### Summary of calculated maximum atomic spin moment, work function and mean nearest-neighbour distance in sheets that contain sulfur

Below are 8 sheets that contain sulfur with their maximum atomic spin moment, work function and mean nearest-neighbour distance, each calculated with PW91 using SIESTA.

```
crystal   max. spin moment of an atom (μB)  work function (eV)  mean nearest-neighbour distance (Å)
VPtSe2S2                               1.4                5.55                                2.460
ZrVSe2S2                               1.3                5.71                                2.502
HfVSe2S2                               1.4                5.71                                2.498
VSnSe2S2                               1.2                5.74                                2.503
ZrTiMoS6                               1.2                5.75                                2.466
HfVS4                                  1.2                6.01                                2.427
ZrHfV2S8                               1.2                6.01                                2.431
ZrVS4                                  1.2                6.02                                2.436
```

Of all the crystals listed, ZrVS4 has the largest work function (6.02 eV) and VPtSe2S2 the smallest (5.55 eV). The maximum atomic spin moment and the work function tend to move in opposite directions, so a larger maximum atomic spin moment usually comes with a smaller work function. The 4 crystals that contain selenium have a mean work function of 5.68 eV, and the others one of 5.95 eV.